### Worked example: mean nearest-neighbour distance and band gap of sheets that contain selenium

This table gives calculated values of mean nearest-neighbour distance and band gap for 14 sheets that contain selenium. The calculations were done with r2SCAN+D3(BJ) in VASP.

| crystal | form | mean nearest-neighbour distance (Å) | band gap (eV) |
|---|---|---|---|
| Sb2TeSe2 | 2 layers | 2.9038 | 0.5 |
| GeSn2Te4Se2 | single layer | 2.7585 | 0.0 |
| ScSbSe3 | single layer | 2.7213 | 1.4 |
| HgSnSe2 | 2 layers | 2.6767 | 0.0 |
| GaTlTeSe | 3 layers | 2.6585 | 0.0 |
| InSe | single layer | 2.6511 | 2.1 |
| In3Se2S | 2 layers | 2.5936 | 1.6 |
| WSe2 | 2 layers | 2.5314 | 1.5 |
| ZrTaSe2S2 | single layer | 2.5308 | 0.0 |
| WMo3Se7S | single layer | 2.4949 | 1.6 |
| W2Se3S | 3 layers | 2.4676 | 1.0 |
| TaMoSe2S2 | single layer | 2.4670 | 0.0 |
| W2SnSe2S4 | single layer | 2.4628 | 0.6 |
| ReMo2Se3S3 | single layer | 2.4254 | 0.0 |

There is no clear link between the band gap and the mean nearest-neighbour distance among these crystals.